This entry records the minimum direct gaps of 6 crystals of space group P4/nmm that contain fluorine. The values came from G0W0@PBE calculations run in VASP 6.6.1. Geometry: relaxed with PBE prior to the calculations recorded here. The column for mean atomic mass came from the chemical formula alone, not from any calculation.

| crystal | minimum direct gap (eV) | mean atomic mass (u) |
|---|---|---|
| SrBrF | 7.4 | 62.17 |
| SrClF | 8.6 | 47.36 |
| CaClF | 8.7 | 31.51 |
| BaClF | 8.0 | 63.93 |
| BaBrF | 7.3 | 78.74 |
| PbClF | 4.8 | 87.22 |

The minimum direct gap ranged from 4.8 eV for PbClF up to 8.7 eV for CaClF. Crystals with a larger minimum direct gap mostly had a lower mean atomic mass. One case ran the other way: BaClF, with the larger minimum direct gap (8.0 eV against 7.4 eV for SrBrF), had a mean atomic mass of 63.93 u, higher than the 62.17 u of SrBrF. Series: CaClF 8.7 eV, SrClF 8.6 eV, BaClF 8.0 eV. Down the group, the minimum direct gap fell at each step.